For 10 crystals that contain aluminium, we calculated the effective electron mass and minimum direct gap with r2SCAN+rVV10, using VASP 6.6.1, and gathered the results in the table. These calculations start from structures that had already been relaxed with another method, r2SCAN.

```json
[
  {"crystal": "Sc2AlGaO6 (Cm)", "electron mass (mₑ)": 0.526, "minimum direct gap (eV)": 4.59},
  {"crystal": "LaAl2BiO6 (P4/mmm)", "electron mass (mₑ)": 0.432, "minimum direct gap (eV)": 3.70},
  {"crystal": "La2AlBiO6 (C2/m)", "electron mass (mₑ)": 1.096, "minimum direct gap (eV)": 3.34},
  {"crystal": "AlInO3 (P6_3/mmc)", "electron mass (mₑ)": 0.289, "minimum direct gap (eV)": 3.32},
  {"crystal": "BaHfAl2O6 (P4/mmm)", "electron mass (mₑ)": 0.574, "minimum direct gap (eV)": 2.97},
  {"crystal": "ZnAl4CdSe8 (C2)", "electron mass (mₑ)": 0.209, "minimum direct gap (eV)": 2.69},
  {"crystal": "Al7As6P (R3m)", "electron mass (mₑ)": 0.318, "minimum direct gap (eV)": 2.51},
  {"crystal": "Al2InN3 (Cmc2_1)", "electron mass (mₑ)": 0.256, "minimum direct gap (eV)": 1.95},
  {"crystal": "AlGa2In2P5 (R3m)", "electron mass (mₑ)": 0.130, "minimum direct gap (eV)": 1.16},
  {"crystal": "Al3In5N8 (P3m1)", "electron mass (mₑ)": 0.128, "minimum direct gap (eV)": 0.86}
]
```

A larger effective electron mass mostly comes with a larger minimum direct gap. La2AlBiO6 and Sc2AlGaO6 go against this trend. La2AlBiO6 has the larger effective electron mass (1.096 mₑ against 0.526 mₑ), yet its minimum direct gap is smaller, at 3.34 eV against 4.59 eV.